Calculated values for crystals that contain gallium: minimum direct gaps

Collected below are the minimum direct gaps of 8 crystals that contain gallium, obtained from r2SCAN calculations carried out with the unnamed plane-wave code. Geometries were taken from an earlier relaxation with rVV10. Unlike the other columns, the mean atomic mass requires no calculation, since it is fixed by the formula.

```
crystal	mean atomic mass (u)	minimum direct gap (eV)
GaTlSeS (P-6m2)	96.28	0.242
Ga2PI (P3m1)	74.33	0.604
Ga4TeSeS2 (P3m1)	68.70	0.692
GaSBr (Pmmn)	60.56	1.770
GaP (P6_3/mmc)	50.35	1.176
GaN (P6_3/mmc)	41.87	1.858
Ga2Ge2O5 (P-3m1)	40.52	1.106
GaB3P2N2 (Pmm2)	24.01	1.663
```

Of the crystals listed, GaN has the largest minimum direct gap, at 1.858 eV, and GaTlSeS the smallest, at 0.242 eV. A larger minimum direct gap generally goes along with a lower mean atomic mass in this table. A comparison of GaSBr with Ga2Ge2O5 runs the other way. With 1.770 eV against 1.106 eV, the minimum direct gap of GaSBr is larger, while its mean atomic mass, 60.56 u against 40.52 u, is higher. Another departure concerns GaN, whose minimum direct gap of 1.858 eV is larger than the 1.663 eV of GaB3P2N2. Even so, the mean atomic mass of GaN (41.87 u) is higher than that of GaB3P2N2 (24.01 u).